**The band gap and formation energy of crystals of space group C2 that contain carbon as calculated**

This table holds calculated band gap and formation energy for 12 crystals of space group C2 that contain carbon. I ran the calculations in GPAW at the r2SCAN level. The mean atomic mass in the table is not a calculated result. It follows from the formula.

```
crystal,band gap (eV),mean atomic mass (u),formation energy (eV/atom)
SiC3,2.269,16.03,0.953
SiC,0.000,20.05,0.475
SiGe7Sn2C10,1.682,44.70,0.375
Si3Ge5Sn2C10,1.553,40.25,0.263
Si8Ge7C,0.604,46.57,0.086
Si5SnC6,1.758,27.60,-0.105
ZrHf5C2,0.000,125.96,-0.509
Ta2Nb4CN2,0.000,85.95,-0.926
SnC3O8,3.685,23.56,-1.087
GeC3O8,5.109,19.72,-1.101
TiC3O8,2.967,17.66,-1.468
Si2CO6,7.216,18.24,-2.241
```

- In most pairs of crystals, the one with the higher mean atomic mass has the smaller band gap.
- I note SiGe7Sn2C10 and SiC as one departure from the rule. The mean atomic mass of SiGe7Sn2C10 (44.70 u) is higher than that of SiC (20.05 u), and still its band gap, 1.682 eV, is larger than 0.000 eV.
- GeC3O8 and SiC3 also go against the tendency: GeC3O8 has the higher mean atomic mass (19.72 u against 16.03 u), yet its band gap is larger than that of SiC3 (5.109 eV against 2.269 eV).
- Separating out the 4 crystals that contain oxygen gives a mean band gap of 4.744 eV for them and 0.983 eV for the rest.
- The crystals SiC and GeC3O8 have nearly the same mean atomic mass (20.05 u and 19.72 u), but their band gap differs clearly: 0.000 eV against 5.109 eV.